### Calculated values of formation energies for crystals that contain niobium

Calculations with PBEsol in GPAW were made for 10 crystals that contain niobium, and the formation energies obtained from them are listed below. Unlike the other columns, the mean atomic mass was not calculated but taken from the chemical formula. Calculations of this kind did not show whether all of these crystals could be made, and some of them existed only on paper.

\begin{tabular}{lrrr}
\hline
crystal & structure & formation energy (eV/atom) & mean atomic mass (u) \\
\hline
Sr2HfNbO6 & P4/mmm & -3.13 & 54.26 \\
TiNbCl6 & Fm-3m & -1.34 & 44.18 \\
TiNb2CN2 & Imm2 & -1.25 & 45.62 \\
TaNbS5 & Amm2 & -0.66 & 62.02 \\
TiNbSi4 & Amm2 & -0.58 & 42.19 \\
TaNbVTe6 & Cm & -0.42 & 121.16 \\
Ti3Nb2Al11 & P4mm & -0.40 & 39.14 \\
TiNbAl3Co & Amm2 & -0.34 & 46.78 \\
TiNb3Al12 & Im-3m & -0.29 & 40.65 \\
TiNb & I4\_1/amd & 0.03 & 70.39 \\
\hline
\end{tabular}

Among the crystals of the table, TiNb had the highest formation energy, at 0.03 eV/atom, and Sr2HfNbO6 the lowest, at -3.13 eV/atom. Between the formation energy and the mean atomic mass, no clear relation could be made out for these crystals. For the 7 crystals that contain titanium, the mean formation energy was -0.60 eV/atom. For the rest of the table it was -1.40 eV/atom.